**Results for point defects in crystals that contain arsenic: outward shift of the neighbours and maximum shift of a host atom**

For 10 point defects in crystals that contain arsenic, the outward shift of the neighbours and maximum shift of a host atom were calculated with PBE using GPAW. The results are collected in the following table.

| crystal | crystal structure | defect | mean outward shift of neighbours (Å) | max. shift of a host atom (Å) |
|---|---|---|---|---|
| In3AsP2 | I-4m2 | As vacancy, cell of 29 atoms | -0.3 | 0.40 |
| AlIn2As3 | P3m1 | In vacancy (site 2 of 2), cell of 23 atoms | -0.3 | 0.32 |
| GaAlAs2 | P3m1 | Ga vacancy (site 1 of 3), cell of 35 atoms | -0.3 | 0.28 |
| Al2AsP | P3m1 | P vacancy, cell of 35 atoms | -0.2 | 0.54 |
| AlIn2As2P | P3m1 | In vacancy (next to 1 As and 3 P), cell of 23 atoms | -0.2 | 0.18 |
| AlGa2As3 | Cm | Al vacancy (site 1 of 2), cell of 23 atoms | -0.1 | 0.16 |
| AlGa2InAs4 | R3m | As vacancy (next to 4 Ga), cell of 31 atoms | -0.1 | 0.48 |
| ZrCuSiAs | P4/nmm | Si-on-Cu antisite, cell of 32 atoms | 0.0 | 0.14 |
| Ga4InAs5 | R3m | In-on-Ga antisite (site 2 of 4), cell of 30 atoms | 0.1 | 0.13 |
| Al2Ga3InAs6 | P3m1 | In-on-Al antisite (site 1 of 2), cell of 36 atoms | 0.1 | 0.14 |

Of all crystals listed, the P vacancy in Al2AsP shows the largest maximum shift of a host atom (0.54 Å). At the other end of the range stands the In-on-Ga antisite in Ga4InAs5, with 0.13 Å. In general, the maximum shift of a host atom is smaller where the outward shift of the neighbours is larger. Against this tendency, the As vacancy in AlGa2InAs4 has a larger outward shift of the neighbours than the Ga vacancy in GaAlAs2 (-0.1 Å and -0.3 Å) but a larger maximum shift of a host atom (0.48 Å and 0.28 Å). Separating out the 3 crystals that contain phosphorus gives a mean maximum shift of a host atom of 0.37 Å for this subset and 0.24 Å for the others.